Table of outward shift of the neighbours and defect formation energy for point defects in crystals that contain silver

Each row of the table is one of 17 point defects in crystals that contain silver. The columns give the outward shift of the neighbours and defect formation energy. All entries were obtained with PET-OMat-S in UPET.

| crystal | crystal structure | defect | mean outward shift of neighbours (Å) | defect formation energy (eV) |
|---|---|---|---|---|
| Lu2AgIrBi2 | R3m | Lu-on-Ir antisite, cell of 24 atoms | 0.191 | 3.7 |
| AgPt | R-3m | Pt vacancy, cell of 31 atoms | -0.020 | 1.7 |
| YAg | CsCl type | Ag vacancy, cell of 31 atoms | -0.026 | 0.8 |
| ZnAgPt2 | P4/mmm | Pt vacancy, cell of 31 atoms | -0.029 | 1.0 |
| LiAlAg2 | Heusler | Al vacancy, cell of 31 atoms | -0.012 | 1.4 |
| InAg3 | P-3m1 | Ag vacancy (next to 9 Ag and 3 In), cell of 35 atoms | -0.029 | 0.7 |
| CdAg2O4 | I4_1/amd | Ag vacancy, cell of 27 atoms | 0.160 | 3.8 |
| Zn2InAgSe4 | Cm | Zn vacancy (site 1 of 2), cell of 31 atoms | -0.092 | 2.2 |
| TaAgO3 | R-3c | Ag-on-Ta antisite, cell of 40 atoms | 0.112 | 12.0 |
| Al5AgS8 | F-43m | S vacancy (next to 4 Al), cell of 27 atoms | 0.036 | 3.4 |
| AlAgO2 | P6_3/mmc | Al-on-Ag antisite, cell of 32 atoms | -0.134 | -0.9 |
| Ag3BiTe4 | C2/m | Te vacancy (next to 4 Ag and 2 Bi), cell of 23 atoms | 0.057 | 0.8 |
| NaAgCl2 | P2/m | Cl vacancy (site 3 of 4), cell of 23 atoms | -0.462 | 2.8 |
| AgInTe2 | I-42d | Te vacancy, cell of 31 atoms | 0.041 | 1.7 |
| AgBiS2 | R-3m | Ag-on-Bi antisite, cell of 28 atoms | -0.031 | 1.2 |
| Na2AgBi3S6 | C2/m | Bi-on-Na antisite, cell of 24 atoms | -0.053 | 2.8 |
| TiZn3AgP4 | P-43m | Ti-on-P antisite, cell of 36 atoms | 0.400 | -2.5 |

The Ti-on-P antisite in TiZn3AgP4 has the largest outward shift of the neighbours of the table, 0.400 Å. The Cl vacancy in NaAgCl2 has the smallest, -0.462 Å. The outward shifts of the neighbours and the defect formation energies of these crystals appear unrelated. Each defect is neutral. Its energy counts exchanged atoms against the pure elements.